Results for crystals that contain titanium: volume per atom and Debye temperature

The calculations used PBEsol as implemented in Quantum ESPRESSO. They were carried out for 8 crystals that contain titanium. The table gives the resulting volume per atom and Debye temperature. The column of mean atomic mass was not calculated. It is derived from each formula.

| crystal | structure | volume per atom (Å³) | elastic Debye temperature (K) | mean atomic mass (u) |
|---|---|---|---|---|
| Ti2TaSi6 | C222 | 13.96 | 666.8 | 49.47 |
| TiSiC2 | P6_3mc | 11.54 | 678.5 | 24.99 |
| TiAs | NiAs type | 17.15 | 437.5 | 61.39 |
| Ti3Pt | Pm-3n | 15.44 | 353.3 | 84.67 |
| Ti2MoCN2 | I4/mmm | 9.61 | 824.4 | 38.62 |
| KLaTi2O6 | Fm-3m | 11.69 | 679.0 | 36.97 |
| HfTiN2 | P4/mmm | 10.46 | 646.8 | 63.59 |
| BaSrTiSnO6 | F-43m | 12.96 | 567.1 | 48.75 |

In most pairs of crystals, the one with the higher mean atomic mass has the lower Debye temperature. Ti2MoCN2 does not fit this pattern when set beside TiSiC2. Its mean atomic mass is higher, 38.62 u against 24.99 u. Its Debye temperature is higher, 824.4 K against 678.5 K. No crystal in the table exceeds the Debye temperature of Ti2MoCN2, which is 824.4 K. None falls below that of Ti3Pt, which is 353.3 K.